The density of states near the Fermi level and work function of selected films that contain nitrogen, as calculated

The table below collects the density of states near the Fermi level and work function for 10 films that contain nitrogen. Every value comes from an r2SCAN calculation carried out in VASP. Structural relaxation was done in a separate, earlier step with PBEsol, and the values here were computed on the resulting structures.

```
crystal	crystal structure	film	DOS within 0.2 eV of the Fermi level (states/eV per atom)	work function (eV)
Ti2N(001)	rutile	6.0 Å	1.0	3.10
Ta2NbN3(010)	Amm2	4.4 Å	0.9	4.17
ZrTi4N5(001)	I4/m	8.6 Å	0.5	2.47
Zr2HfN3(110)	I4/mmm	9.1 Å	0.4	1.94
HfTiN2(10-10)	P-3m1	7.9 Å	0.4	4.09
Zr5HfN6(010)	C2/m	9.6 Å	0.3	2.58
Al2PN(11-20)	R-3m	7.8 Å	0.2	4.71
Zr3CN2(010)	Immm	9.2 Å	0.2	2.32
Ti2CN(010)	Pmmn	8.5 Å	0.2	3.38
Hf3C2N(110)	I4/mmm	6.9 Å	0.2	3.08
```

With work functions of 4.17 eV and 4.09 eV, Ta2NbN3(010) and HfTiN2(10-10) are almost alike in this respect, yet their densities of states near the Fermi level differ clearly, at 0.9 states/eV per atom and 0.4 states/eV per atom. There is no evident connection between the work function and the density of states near the Fermi level of the crystals listed here. Taken together, the 3 crystals in the table that contain carbon reach a mean density of states near the Fermi level of 0.2 states/eV per atom, while the others average 0.5 states/eV per atom.